## Results for crystals that contain molybdenum: densities of states near the Fermi level

PW91 calculations in FLEUR MaX-R8.1 give the densities of states near the Fermi level shown below for 14 crystals that contain molybdenum. Relaxation of the structures was done earlier with PBE. Mean atomic masses come directly from the formulas, not from the calculations.

\begin{tabular}{lrrr}
\hline
crystal & structure & mean atomic mass (u) & DOS within 0.2 eV of the Fermi level (states/eV per atom) \\
\hline
NbMoN2 & P6\_3/mmc & 54 & 0.35 \\
TaMo3N4 & R-3m & 66 & 0.67 \\
Nb2Mo4N3 & C2/m & 68 & 0.63 \\
HfMoN2 & P-3m1 & 76 & 0.28 \\
TaMoCN & Pmm2 & 76 & 0.12 \\
NiMo & CsCl type & 77 & 1.60 \\
WMoSi2Ge2 & P4mm & 80 & 0.16 \\
MoGe2 & I4/mmm & 80 & 0.26 \\
AlRu2Mo & Heusler & 81 & 0.96 \\
Ta2MoN3 & P-6 & 83 & 0.44 \\
NbMo2 & CdI2 type & 95 & 0.56 \\
RuMo & WC type & 99 & 0.93 \\
Nb2WMo3 & Cmm2 & 110 & 0.55 \\
Ta2W2Mo & I4mm & 165 & 0.52 \\
\hline
\end{tabular}

The density of states near the Fermi level and the mean atomic mass show no clear relation in this table.